Using GPAW with rSCAN, I calculated the band gaps of 13 crystals that contain gallium, as listed below. The crystal structures had been relaxed with PBE before these calculations. I took the mean atomic mass directly from the formula, as it did not come out of the calculations.

| crystal | mean atomic mass (u) | band gap (eV) |
|---|---|---|
| GaTlBi2 (P4/mmm) | 173.02 | 0.0 |
| GaSb (WC type) | 95.74 | 0.0 |
| BaZn2Ga2 (P4/nmm) | 81.51 | 0.0 |
| BaCaGa4 (Pmmm) | 76.05 | 0.0 |
| BaNaGaIn2P4 (P-42m) | 64.84 | 0.0 |
| BaCaAl4Ga4 (Cmmm) | 56.42 | 0.0 |
| GaSbN2 (P3m1) | 54.87 | 0.3 |
| Al4GaInAs4P2 (Pmm2) | 54.51 | 1.8 |
| GaP (wurtzite) | 50.35 | 1.7 |
| ScGaIn2N4 (P3m1) | 50.04 | 1.1 |
| GaN (wurtzite) | 41.87 | 2.3 |
| Al2Ga3InN6 (P3m1) | 38.50 | 1.3 |
| AlGa5N6 (Cm) | 38.30 | 2.6 |

GaSbN2 and Al4GaInAs4P2 had nearly the same mean atomic mass (54.87 u and 54.51 u) but clearly different band gap: 0.3 eV against 1.8 eV. The mean atomic mass and the band gap tended to move in opposite directions: where the mean atomic mass was higher, the band gap was mostly smaller. This did not hold for Al4GaInAs4P2 compared with ScGaIn2N4. With a higher mean atomic mass of 54.51 u against 50.04 u, Al4GaInAs4P2 still had a larger band gap, 1.8 eV against 1.1 eV.